Films with (11-20) faces that contain phosphorus, electron affinity, band gap and ionisation energy from calculation

Listed are 8 films with (11-20) faces that contain phosphorus with their electron affinity, band gap and ionisation energy, as calculated with r2SCAN+D3(BJ) in GPAW. Structures had previously been relaxed with PBEsol.

| crystal | crystal structure | film | electron affinity (eV) | band gap (eV) | ionisation energy (eV) |
|---|---|---|---|---|---|
| Al2GaAs2P(11-20) | P3m1 | 4.0 Å | 3.66 | 2.205 | 5.9 |
| AlInP2(11-20) | R3m | 8.0 Å | 4.06 | 1.733 | 5.8 |
| In2AsP(11-20) | P3m1 | 8.4 Å | 3.81 | 1.663 | 5.5 |
| GaAlP2(11-20) | R3m | 7.7 Å | 4.26 | 1.605 | 5.9 |
| AlP(11-20) | wurtzite | 5.8 Å | 4.43 | 1.594 | 6.0 |
| Al3AsP2(11-20) | P3m1 | 9.8 Å | 4.64 | 1.193 | 5.8 |
| Ga3As2P(11-20) | P3m1 | 5.9 Å | 4.88 | 0.503 | 5.4 |
| BeSiP2(11-20) | R3m | 10.8 Å | 5.12 | 0.360 | 5.5 |

Among these crystals the band gap is largest for Al2GaAs2P(11-20) (2.205 eV) and smallest for BeSiP2(11-20) (0.360 eV). Crystals with a larger electron affinity generally have a smaller band gap. The tendency does not hold for AlInP2(11-20) and In2AsP(11-20): the electron affinity of AlInP2(11-20) is larger (4.06 eV against 3.81 eV), while its band gap is larger (1.733 eV against 1.663 eV). Crystals that contain aluminium, 5 in number, average a band gap of 1.666 eV, the others 0.842 eV.